### Table of minimum direct gaps for crystals of three elements

I calculated the minimum direct gaps of 7 crystals of three elements with LDA, using FLEUR, and collected the results in the table below. The geometries were relaxed with PBE+D3(BJ) in a separate step before I ran these calculations. Note on the mean atomic mass: it is derived from the formula, not from the calculations.

```
crystal         minimum direct gap (eV)  mean atomic mass (u)
Hf3TiS8 (P2/m)                    0.374                  70.0
TiPbBr6 (R3)                      1.380                  91.8
CaPb2I6 (P3m1)                    2.156                 135.1
Sn3Se4S2 (Cm)                     0.708                  81.8
HfIN (R-3m)                       2.068                 106.5
CdPb2I6 (P3m1)                    1.914                 143.1
Ti2CO2 (I-4m2)                    0.783                  27.9
```

Crystals with a higher mean atomic mass mostly have a larger minimum direct gap as well. Hf3TiS8 has a higher mean atomic mass than Ti2CO2 (70.0 u against 27.9 u), yet its minimum direct gap is smaller (0.374 eV against 0.783 eV). I find the largest minimum direct gap for CaPb2I6 (2.156 eV) and the smallest minimum direct gap for Hf3TiS8 (0.374 eV).